This entry collects volume per atom, density, formation energy and minimum direct gap for 15 crystals of four elements. None of the values is measured: I calculated all of them in VASP with r2SCAN.

| crystal | structure | volume per atom (Å³) | density (g/cm³) | formation energy (eV/atom) | minimum direct gap (eV) |
|---|---|---|---|---|---|
| Cd2HgTe2Se | I-4m2 | 33.2 | 6.335 | -0.487 | 0.35 |
| Hf2GeSnO8 | Cm | 13.5 | 6.952 | -2.765 | 3.45 |
| NaLiTa2O6 | Amm2 | 12.3 | 6.571 | -2.883 | 3.41 |
| BaMg2AsP | P4mm | 28.9 | 3.350 | -1.051 | 1.63 |
| CaYPS | P4/mmm | 23.0 | 3.460 | -2.120 | 0.23 |
| SrLaAlO4 | I4mm | 12.7 | 5.945 | -3.504 | 3.74 |
| Ga2CuPS2 | I-4m2 | 19.2 | 4.304 | -0.636 | 0.78 |
| CsCdAs3O6 | R3 | 20.1 | 4.250 | -1.401 | 3.20 |
| CsLaNb2O7 | P4/mmm | 15.7 | 5.474 | -3.158 | 2.32 |
| Cd2SnPb2S5 | R3m | 23.6 | 6.469 | -0.619 | 0.81 |
| AlIn4SbAs4 | Cm | 28.6 | 5.274 | -0.386 | 0.38 |
| YScC3N6 | Cm | 11.9 | 3.229 | -0.925 | 2.58 |
| Cs2NaSbCl6 | Fm-3m | 31.2 | 3.318 | -1.794 | 3.57 |
| AlGa4P4N | R3m | 18.2 | 4.045 | -0.494 | 0.61 |
| Al2Ga2SbAs3 | Pm | 24.3 | 4.614 | -0.453 | 1.02 |

I find the highest density for Hf2GeSnO8 and the lowest for YScC3N6, at 6.952 g/cm³ and 3.229 g/cm³ respectively. Sorting the crystals by volume per atom brings no clear order into their density. Density equals the mean atomic mass divided by the volume per atom. With the mass in u and the volume in Å³, I multiply the quotient by 1.6605 to obtain g/cm³.